Table of energy above the bulk and mean nearest-neighbour distance for sheets that contain lead

Below are calculated values of the energy above the bulk and mean nearest-neighbour distance for 12 sheets that contain lead. The method is MACE-MPA-0+D3(BJ), and the program is MACE.

```
crystal              form  energy above the bulk (J/m²)  mean nearest-neighbour distance (Å)
K2Pb3C3O9F2      2 layers                         0.397                                 1.72
MgPbO2           2 layers                         0.440                                 2.10
Sn3PbO4      single layer                         0.571                                 2.21
PbO              3 layers                         0.478                                 2.27
SnPbO2       single layer                         0.432                                 2.28
ZrPbS2F2         3 layers                         1.130                                 2.51
GePbAs2      single layer                         0.648                                 2.58
MnPbI2Cl2        2 layers                         0.231                                 2.75
CdPbTe2          2 layers                         0.357                                 2.90
SnPbI6           2 layers                         0.201                                 2.94
CdPbI4       single layer                         0.195                                 3.07
PbI2             3 layers                         0.186                                 3.25
```

The table shows an inverse link. A higher energy above the bulk mostly comes with a smaller mean nearest-neighbour distance. ZrPbS2F2 does not fit the pattern when set beside K2Pb3C3O9F2. Its energy above the bulk is higher (1.130 J/m² against 0.397 J/m²). Its mean nearest-neighbour distance is larger (2.51 Å against 1.72 Å). At the top of the range in mean nearest-neighbour distance stands PbI2, with 3.25 Å. At the bottom stands K2Pb3C3O9F2, with 1.72 Å.